Maximum atomic spin moment and gap between filled and empty levels across hafnium-doped crystals

For 8 hafnium-doped crystals, we calculated the maximum atomic spin moment and gap between filled and empty levels with r2SCAN, using the unnamed plane-wave code, and collect the results here.

| crystal | crystal structure | defect | max. spin moment of an atom (μB) | gap between filled and empty levels (eV) |
|---|---|---|---|---|
| LaN3O6 | R3m | Hf-doped, cell of 50 atoms | 0.1 | 0.00 |
| YScTa2O8 | P2 | Hf-doped, cell of 48 atoms | 0.1 | 0.00 |
| TaBiO4 | P-1 | Hf-doped, cell of 24 atoms | 0.2 | 0.17 |
| Sr3V2O8 | R-3m | Hf-doped, cell of 26 atoms | 0.2 | 0.07 |
| ZnTe | zinc blende | Hf-doped, cell of 32 atoms | 1.0 | 0.18 |
| K3TaO8 | I-42m | Hf-doped, cell of 48 atoms | 0.1 | 0.00 |
| NbVO5 | Cm | Hf-doped, cell of 28 atoms | 0.7 | 1.08 |
| K2TaNbO6 | Pm | Hf-doped, cell of 40 atoms | 0.1 | 0.00 |

As the gap between filled and empty levels rises, the maximum atomic spin moment mostly rises too, though not in every case. Despite a gap between filled and empty levels of 1.08 eV, larger than the 0.18 eV of Hf-doped ZnTe, Hf-doped NbVO5 has a maximum atomic spin moment of 0.7 μB, which is smaller than the 1.0 μB of Hf-doped ZnTe.